**Computed values for crystals of three elements: density, formation energy and mean nearest-neighbour distance**

With PBEsol in Quantum ESPRESSO, the density, formation energy and mean nearest-neighbour distance were calculated for 10 crystals of three elements. The results are listed in the table. No calculation gives the mean atomic mass. It is read from the formula.

| crystal | structure | density (g/cm³) | formation energy (eV/atom) | mean atomic mass (u) | mean nearest-neighbour distance (Å) |
|---|---|---|---|---|---|
| PbTiO3 | I4/mcm | 8.360 | -2.3899 | 61 | 2.1039 |
| HfTiN2 | P2/m | 10.128 | -1.9330 | 64 | 2.1467 |
| Ti2CN | R-3m | 5.272 | -1.4754 | 30 | 2.1225 |
| CsClO4 | P4_2/nmc | 3.252 | -0.7975 | 39 | 1.7595 |
| B4PN3 | Pm | 3.321 | -0.6826 | 15 | 1.6233 |
| InCu7O4 | P2/m | 6.316 | -0.4040 | 52 | 1.8852 |
| Pt4SiGe | P-6m2 | 16.384 | -0.3576 | 147 | 2.5258 |
| SrCd2Si2 | I4/mmm | 5.593 | -0.2468 | 74 | 2.7081 |
| In2AsP | I-42d | 5.215 | -0.2015 | 84 | 2.5696 |
| SiP2C | P2_1 | 3.039 | 0.3829 | 26 | 1.8662 |

Of all entries, the mean nearest-neighbour distance of SrCd2Si2 is largest (2.7081 Å). That of B4PN3 is smallest (1.6233 Å). On the whole, the mean atomic mass is higher in crystals whose mean nearest-neighbour distance is larger. The trend is not without exceptions. Against this tendency, the mean atomic mass of Ti2CN (30 u) is lower than that of InCu7O4 (52 u), although Ti2CN has a larger mean nearest-neighbour distance (2.1225 Å against 1.8852 Å).